Here we list change in volume per atom, density of states near the Fermi level and distance to the site's neighbours for 9 nickel-doped crystals. The calculations used PBE and were run in VASP.

```
crystal,crystal structure,defect,change in volume (%),DOS within 0.4 eV of the Fermi level (states/eV per atom),mean distance to neighbours (Å)
W3MoSi8,Pmmm,"Ni-doped, cell of 24 atoms",-0.126,0.4,2.601
Al3Rh,P4/mmm,"Ni-doped, cell of 32 atoms",-0.816,0.4,2.646
Al3Pd2,P-3m1,"Ni-doped, cell of 30 atoms",-1.149,0.3,2.644
Al4CuIr,I422,"Ni-doped, cell of 24 atoms",-1.571,0.4,2.525
CaCuP,P6_3/mmc,"Ni-doped, cell of 24 atoms",-0.410,0.2,2.271
ZnAl3,Cu3Au type,"Ni-doped, cell of 32 atoms",-2.049,0.4,2.748
LiPt2Sn,P6_3/mmc,"Ni-doped, cell of 32 atoms",-0.716,0.5,3.052
Ti3Ir,Pm-3n,"Ni-doped, cell of 32 atoms",-0.465,1.3,2.789
FePd,R-3m,"Ni-doped, cell of 32 atoms",-1.090,1.0,2.647
```

As a rule of thumb, a higher density of states near the Fermi level comes with a larger distance to the site's neighbours in this table. Some crystals do not follow it. Compare Ni-doped Al4CuIr and Ni-doped Al3Pd2. Ni-doped Al4CuIr has the higher density of states near the Fermi level, 0.4 states/eV per atom against 0.3 states/eV per atom. But its distance to the site's neighbours is smaller, 2.525 Å against 2.644 Å.